Films with (11-20) faces and their calculated band gap, ionisation energy, mean nearest-neighbour distance and surface energy

The following table presents calculated values of the band gap, ionisation energy, mean nearest-neighbour distance and surface energy for 12 films with (11-20) faces. The calculations were performed in VASP with LDA.

| crystal | crystal structure | film | band gap (eV) | ionisation energy (eV) | mean nearest-neighbour distance (Å) | surface energy (J/m²) |
|---|---|---|---|---|---|---|
| InSb(11-20) | wurtzite | 6.8 Å | 0.6 | 5.113 | 2.788 | 0.5 |
| CsICl2(11-20) | R-3m | 15.0 Å | 2.0 | 5.835 | 2.763 | 0.1 |
| GaInSb2(11-20) | P3m1 | 4.4 Å | 1.2 | 5.233 | 2.622 | 0.5 |
| Zn2TeSe(11-20) | P3m1 | 8.2 Å | 1.9 | 5.673 | 2.421 | 0.4 |
| Ga2In2As3P(11-20) | R3m | 4.1 Å | 1.5 | 5.445 | 2.398 | 0.6 |
| Zn5TeSe4(11-20) | R3m | 6.0 Å | 1.7 | 5.700 | 2.392 | 0.5 |
| InBP2(11-20) | R3m | 7.2 Å | 0.5 | 5.212 | 2.069 | 0.3 |
| MgZn2O3(11-20) | P3m1 | 9.6 Å | 1.7 | 5.899 | 1.904 | 1.4 |
| GaAgO2(11-20) | P3m1 | 4.6 Å | 1.1 | 6.342 | 1.899 | 0.5 |
| ScAlO3(11-20) | R-3 | 10.0 Å | 3.6 | 6.655 | 1.888 | 1.8 |
| ScZnAlO4(11-20) | R3m | 6.4 Å | 3.2 | 6.375 | 1.867 | 1.4 |
| LiAsO3(11-20) | R-3 | 7.2 Å | 2.8 | 7.876 | 1.800 | 1.3 |

Among these crystals, the ionisation energy is highest for LiAsO3(11-20) (7.876 eV) and lowest for InSb(11-20) (5.113 eV). A tendency can be observed for the ionisation energy to be lower in crystals whose mean nearest-neighbour distance is larger, though not without exceptions. The tendency does not hold for CsICl2(11-20) and InBP2(11-20). The mean nearest-neighbour distance is 2.763 Å for CsICl2(11-20) and 2.069 Å for InBP2(11-20), but the ionisation energy of CsICl2(11-20), 5.835 eV, is higher than the 5.212 eV of InBP2(11-20). Separating the 5 crystals that contain oxygen from the remainder gives mean values of the ionisation energy of 6.629 eV and 5.459 eV, respectively.